Ionisation energy, minimum direct gap and electron affinity of films that contain bismuth

We list below the ionisation energy, minimum direct gap and electron affinity of 9 films that contain bismuth. None of these numbers is measured: all come from HSE06@PBE calculations run in GPAW 26.7.0. The atomic positions and cell shapes come from an earlier relaxation with PBE.

\begin{tabular}{lrrrrr}
\hline
crystal & crystal structure & film & ionisation energy (eV) & minimum direct gap (eV) & electron affinity (eV) \\
\hline
KBiS2(11-20) & R-3m & 4.2 Å & 5.08 & 3.15 & 1.994 \\
NaBiSe2(001) & Fd-3m & 12.1 Å & 5.32 & 2.32 & 3.252 \\
NaBiSeS(11-20) & R3m & 4.1 Å & 5.48 & 3.09 & 2.586 \\
Bi2SO2(101) & I4/mmm & 3.7 Å & 5.81 & 3.05 & 3.245 \\
BiSb2I2Br(100) & P2\_1 & 8.7 Å & 5.81 & 1.85 & 3.985 \\
LaBiS3(11-20) & P3m1 & 4.6 Å & 6.00 & 2.31 & 3.688 \\
LaAl2BiO6(100) & I-42m & 10.7 Å & 6.99 & 3.88 & 3.168 \\
NbBiO4(010) & P2/c & 17.2 Å & 7.69 & 3.92 & 3.770 \\
Li2NbBiO6(11-20) & R-3 & 5.3 Å & 8.00 & 2.60 & 5.434 \\
\hline
\end{tabular}

Crystals with a higher ionisation energy mostly have a larger electron affinity as well. One exception: LaAl2BiO6(100) has a higher ionisation energy than BiSb2I2Br(100) (6.99 eV against 5.81 eV), while its electron affinity is smaller (3.168 eV against 3.985 eV). The ionisation energy is highest for Li2NbBiO6(11-20), at 8.00 eV, and lowest for KBiS2(11-20), at 5.08 eV. Averaged over the 4 crystals that contain oxygen, the ionisation energy is 7.12 eV, compared with 5.54 eV for the remaining crystals.